Table of point defects in crystals that contain indium: maximum gap near the Fermi level and distance to the site's neighbours

With r2SCAN in VASP, the maximum gap near the Fermi level and distance to the site's neighbours were calculated for 10 point defects in crystals that contain indium. The results are listed in the table.

```
crystal     crystal structure                      defect  max. gap near the Fermi level (eV)  mean distance to neighbours (Å)
InAs              zinc blende  Ca-doped, cell of 32 atoms                               0.262                             2.82
Ga2InP3                  P3m1  Cd-doped, cell of 24 atoms                               1.295                             2.53
GaInN2                    R3m  Zn-doped, cell of 28 atoms                               0.631                             2.01
GaIn3P4                 P-43m                      25% Te                               0.304                             2.87
InAlN2                   R-3m                    14.3% Sn                               2.064                             2.31
TaInO4                   P2/c  Re-doped, cell of 24 atoms                               1.957                             1.98
In3AgP2Te2              P-4m2  Ge-doped, cell of 32 atoms                               0.320                             2.60
ScAlInN3                P-3m1  Pb-doped, cell of 48 atoms                               0.472                             2.36
In2AsP                    R3m  Zn-doped, cell of 28 atoms                               0.551                             2.44
AlIn4As3P2                R3m                      25% Cd                               0.406                             2.58
```

A tendency is seen between maximum gap near the Fermi level and distance to the site's neighbours. Where the maximum gap near the Fermi level is larger, the distance to the site's neighbours is mostly smaller. Cd-doped Ga2InP3 is an exception. Its maximum gap near the Fermi level is larger than that of Pb-doped ScAlInN3 (1.295 eV against 0.472 eV). Yet its distance to the site's neighbours, 2.53 Å, is larger than that of Pb-doped ScAlInN3, 2.36 Å. Of these crystals, 3 contain nitrogen. Their mean distance to the site's neighbours is 2.23 Å. For the others, it is 2.55 Å.